**Table of surface energy, work function and density of states near the Fermi level for films with (100) faces that contain silver**

Using VASP and PBE, we calculated the surface energy, work function and density of states near the Fermi level of 17 films with (100) faces that contain silver, and the table that follows lists them for each crystal.

```json
[
  {"crystal": "Ni5Ag2(100)", "crystal structure": "C2/m", "film": "15.3 Å", "surface energy (J/m²)": 1.6, "work function (eV)": 4.7, "DOS within 0.2 eV of the Fermi level (states/eV per atom)": 1.38},
  {"crystal": "Co2Cu4Ag(100)", "crystal structure": "C2/m", "film": "5.3 Å", "surface energy (J/m²)": 1.7, "work function (eV)": 4.6, "DOS within 0.2 eV of the Fermi level (states/eV per atom)": 0.75},
  {"crystal": "Co3Ag(100)", "crystal structure": "I4/mmm", "film": "7.4 Å", "surface energy (J/m²)": 1.6, "work function (eV)": 4.5, "DOS within 0.2 eV of the Fermi level (states/eV per atom)": 1.14},
  {"crystal": "Ag3Pd(100)", "crystal structure": "I4/mmm", "film": "10.3 Å", "surface energy (J/m²)": 1.0, "work function (eV)": 4.5, "DOS within 0.2 eV of the Fermi level (states/eV per atom)": 0.29},
  {"crystal": "Al2CuAg(100)", "crystal structure": "Imm2", "film": "4.4 Å", "surface energy (J/m²)": 1.1, "work function (eV)": 4.4, "DOS within 0.2 eV of the Fermi level (states/eV per atom)": 0.51},
  {"crystal": "Ag3Sn(100)", "crystal structure": "Pmmn", "film": "12.2 Å", "surface energy (J/m²)": 0.6, "work function (eV)": 4.4, "DOS within 0.2 eV of the Fermi level (states/eV per atom)": 0.28},
  {"crystal": "CuAg2Sn(100)", "crystal structure": "Pmmn", "film": "9.4 Å", "surface energy (J/m²)": 0.6, "work function (eV)": 4.4, "DOS within 0.2 eV of the Fermi level (states/eV per atom)": 0.30},
  {"crystal": "BaAgRhAs2(100)", "crystal structure": "I-4m2", "film": "4.4 Å", "surface energy (J/m²)": 0.5, "work function (eV)": 4.3, "DOS within 0.2 eV of the Fermi level (states/eV per atom)": 0.49},
  {"crystal": "Cu2AgSn(100)", "crystal structure": "Ama2", "film": "4.4 Å", "surface energy (J/m²)": 0.7, "work function (eV)": 4.3, "DOS within 0.2 eV of the Fermi level (states/eV per atom)": 0.46},
  {"crystal": "Ag(100)", "crystal structure": "C2/m", "film": "8.8 Å", "surface energy (J/m²)": 0.9, "work function (eV)": 4.2, "DOS within 0.2 eV of the Fermi level (states/eV per atom)": 0.33},
  {"crystal": "AlCoAg(100)", "crystal structure": "I4mm", "film": "4.4 Å", "surface energy (J/m²)": 1.7, "work function (eV)": 4.0, "DOS within 0.2 eV of the Fermi level (states/eV per atom)": 1.56},
  {"crystal": "Li2Ag5(100)", "crystal structure": "C2/m", "film": "9.6 Å", "surface energy (J/m²)": 0.7, "work function (eV)": 3.8, "DOS within 0.2 eV of the Fermi level (states/eV per atom)": 0.30},
  {"crystal": "ScAg2(100)", "crystal structure": "I4/mmm", "film": "7.1 Å", "surface energy (J/m²)": 1.4, "work function (eV)": 3.6, "DOS within 0.2 eV of the Fermi level (states/eV per atom)": 0.83},
  {"crystal": "Y3Ag2(100)", "crystal structure": "P4/mbm", "film": "12.5 Å", "surface energy (J/m²)": 0.9, "work function (eV)": 3.4, "DOS within 0.2 eV of the Fermi level (states/eV per atom)": 1.16},
  {"crystal": "SrZrGa2Ag2(100)", "crystal structure": "Imm2", "film": "6.4 Å", "surface energy (J/m²)": 1.0, "work function (eV)": 3.3, "DOS within 0.2 eV of the Fermi level (states/eV per atom)": 0.88},
  {"crystal": "CaAg(100)", "crystal structure": "Cmcm", "film": "6.2 Å", "surface energy (J/m²)": 0.7, "work function (eV)": 3.3, "DOS within 0.2 eV of the Fermi level (states/eV per atom)": 0.68},
  {"crystal": "CaYAgGe(100)", "crystal structure": "C2/m", "film": "16.6 Å", "surface energy (J/m²)": 0.6, "work function (eV)": 2.9, "DOS within 0.2 eV of the Fermi level (states/eV per atom)": 0.63}
]
```

There is a general tendency in the table for the density of states near the Fermi level to increase as the surface energy increases. Not every pair follows the trend. Compare Ag3Pd(100) and CaYAgGe(100): the surface energy is 1.0 J/m² for Ag3Pd(100) and 0.6 J/m² for CaYAgGe(100), while the density of states near the Fermi level is 0.29 states/eV per atom and 0.63 states/eV per atom, so here the density of states near the Fermi level is lower for the crystal whose surface energy is higher. Compare also Co2Cu4Ag(100) with Y3Ag2(100). Although Co2Cu4Ag(100) has the higher surface energy, 1.7 J/m² as opposed to 0.9 J/m², the density of states near the Fermi level of Co2Cu4Ag(100) is lower: 0.75 states/eV per atom against 1.16 states/eV per atom for Y3Ag2(100).